Here are volume per atom and density of states near the Fermi level of 9 crystals of space group P-3m1. Every number comes from an AM05 calculation in VASP.

| crystal | volume per atom (Å³) | DOS within 0.2 eV of the Fermi level (states/eV per atom) |
|---|---|---|
| HfTi2C3 | 10.66 | 0.1 |
| CuAu2 | 15.31 | 0.3 |
| Hf2NbN3 | 11.08 | 0.3 |
| TaNb2C3 | 11.05 | 0.3 |
| Zr2NbN3 | 11.38 | 0.4 |
| Ga3Cu2 | 14.84 | 0.4 |
| HfV2C3 | 9.84 | 0.4 |
| Ti2NbN3 | 9.77 | 0.5 |
| ZnCoTe2 | 19.52 | 0.7 |

Of all entries, ZnCoTe2 has the largest volume per atom, at 19.52 Å³. Ti2NbN3 has the smallest, at 9.77 Å³. Sorted by volume per atom, the density of states near the Fermi level values are scattered without a clear pattern. For Ti2NbN3 9.77 Å³, Zr2NbN3 11.38 Å³, Hf2NbN3 11.08 Å³, where one element moves down its group, volume per atom changes direction along the way. Mean volume per atom: 10.82 Å³ for the 4 crystals that contain niobium, 14.03 Å³ for the remaining ones.